## Table of band gap, entropy at 298 K and heat capacity at 300 K for crystals of space group I-4

This table covers band gap, entropy at 298 K and heat capacity at 300 K for 8 crystals of space group I-4. The numbers come from calculations. They were run in VASP with PBEsol.

| crystal | band gap (eV) | entropy at 298 K (J/(K·mol of atoms)) | isobaric heat capacity at 300 K (J/(K·mol of atoms)) |
|---|---|---|---|
| ZnIn2Te4 | 0.846 | 46 | 24.38 |
| LiGa2AgTe4 | 1.030 | 41 | 23.79 |
| Al2CdTe4 | 1.690 | 41 | 23.61 |
| Li2GaInTe4 | 1.596 | 40 | 23.46 |
| ZnAl2Te4 | 1.545 | 39 | 23.53 |
| GaInCu2Se4 | 0.000 | 38 | 23.89 |
| AlPO4 | 5.741 | 16 | 15.48 |
| BAsO4 | 4.380 | 14 | 14.99 |

A higher heat capacity at 300 K mostly goes with a smaller band gap. The link is not strict. Not every pair fits. ZnIn2Te4 has the higher heat capacity at 300 K, 24.38 J/(K·mol of atoms) compared with 23.89 J/(K·mol of atoms) for GaInCu2Se4. Its band gap, 0.846 eV, is larger than the 0.000 eV of GaInCu2Se4. Consider the crystals that contain indium. There are 3 of them. On average their band gap is 0.814 eV, against 2.877 eV for the others. The top value of the band gap belongs to AlPO4: 5.741 eV. The bottom value belongs to GaInCu2Se4: 0.000 eV.